**Calculated volume per atom and formation energy of crystals of space group R-3m that contain nickel**

We calculated the volume per atom and formation energy of 9 crystals of space group R-3m that contain nickel with r2SCAN+rVV10 in the unnamed plane-wave code. The results are collected in the table below. Only the mean atomic mass does not come from the calculations. It is computed from the formula.

```
crystal   mean atomic mass (u)  volume per atom (Å³)  formation energy (eV/atom)
NiBr2                    72.83                  23.4                      -0.902
ZrNiSi4                  43.71                  15.5                      -0.422
HfNiSi4                  58.25                  15.3                      -0.363
TaNiSi4                  58.66                  14.6                      -0.211
TiNiSi4                  36.48                  14.5                      -0.359
NiPdSi4                  46.24                  14.4                      -0.231
NiIrSi4                  60.54                  14.1                      -0.442
HfNi3                    88.64                  12.4                      -0.505
MgGa3Ni4                 58.53                  12.1                      -0.362
```

For these crystals, the volume per atom and the mean atomic mass are not related in any obvious way. NiBr2 has the largest volume per atom, 23.4 Å³. MgGa3Ni4 has the smallest, 12.1 Å³. The volume per atom of TaNiSi4 is 14.6 Å³ and that of TiNiSi4 is 14.5 Å³, almost the same. Their mean atomic masses, 58.66 u and 36.48 u, differ clearly.